Volume per atom, density of states near the Fermi level and density across crystals that contain germanium

Calculations with AM05 in VASP supplied the volume per atom, density of states near the Fermi level and density for the 11 crystals that contain germanium listed here. Unlike the other columns, the mean atomic mass was not calculated but derived from each formula.

```
crystal       structure  volume per atom (Å³)  DOS within 0.2 eV of the Fermi level (states/eV per atom)  density (g/cm³)  mean atomic mass (u)
Mn2CoIrGe2        P-6m2                 12.87                                                      0.721            10.89                 84.38
LaAlGe           I4_1md                 22.86                                                      0.181             5.78                 79.51
SiGe              I-4m2                 16.56                                                      0.353             5.05                 50.36
TiIrGe2          Pmn2_1                 15.81                                                      0.624            10.12                 96.34
ZnRh2Ge3           Fmm2                 15.26                                                      0.441             8.87                 81.52
SrNi2Ge2         I4/mmm                 17.33                                                      0.635             6.71                 70.05
SrAg2Ge2         I4/mmm                 20.88                                                      0.302             7.13                 89.72
NbPdGe           P4/nmm                 16.25                                                      0.667             9.26                 90.65
RhGe        zinc blende                 20.11                                                      0.389             7.25                 87.77
Sc3Ge2Cl          P-3m1                 20.54                                                      0.310             4.25                 52.60
CdRh2Ge3           Fmm2                 16.20                                                      0.428             9.16                 89.35
```

The table points to an inverse tendency: the density of states near the Fermi level mostly declines as the volume per atom grows. One departure from the rule concerns SrNi2Ge2 and CdRh2Ge3. Although SrNi2Ge2 has the larger volume per atom (17.33 Å³, compared with 16.20 Å³), its density of states near the Fermi level of 0.635 states/eV per atom is higher than the 0.428 states/eV per atom of CdRh2Ge3. The volume per atom ranges from 12.87 Å³ for Mn2CoIrGe2 to 22.86 Å³ for LaAlGe. SiGe and NbPdGe have nearly the same volume per atom, 16.56 Å³ and 16.25 Å³, but clearly different densities of states near the Fermi level: 0.353 states/eV per atom and 0.667 states/eV per atom.